## Table of densities of states near the Fermi level for crystals of space group Fmmm

The densities of states near the Fermi level given here for 7 crystals of space group Fmmm are calculated values, obtained with AM05 in SIESTA 5.4.2. Before the present calculations, all structures had been relaxed using PBEsol. The mean atomic mass listed in the table is obtained from the formula alone.

```
crystal  DOS within 0.2 eV of the Fermi level (states/eV per atom)  mean atomic mass (u)
CdCuSi                                                        0.32                    68
CdPdSi                                                        0.33                    82
CdAuSi                                                        0.37                   112
ZnCdSi                                                        0.42                    69
Ag2W3                                                         0.54                   153
TiW6                                                          0.59                   164
Fe2Co                                                         0.80                    57
```

Values of density of states near the Fermi level extend from 0.32 states/eV per atom, calculated for CdCuSi, up to 0.80 states/eV per atom, calculated for Fe2Co. No consistent connection is found here between density of states near the Fermi level and mean atomic mass. A mean density of states near the Fermi level of 0.36 states/eV per atom is found for the 4 crystals that contain cadmium. The others average 0.64 states/eV per atom.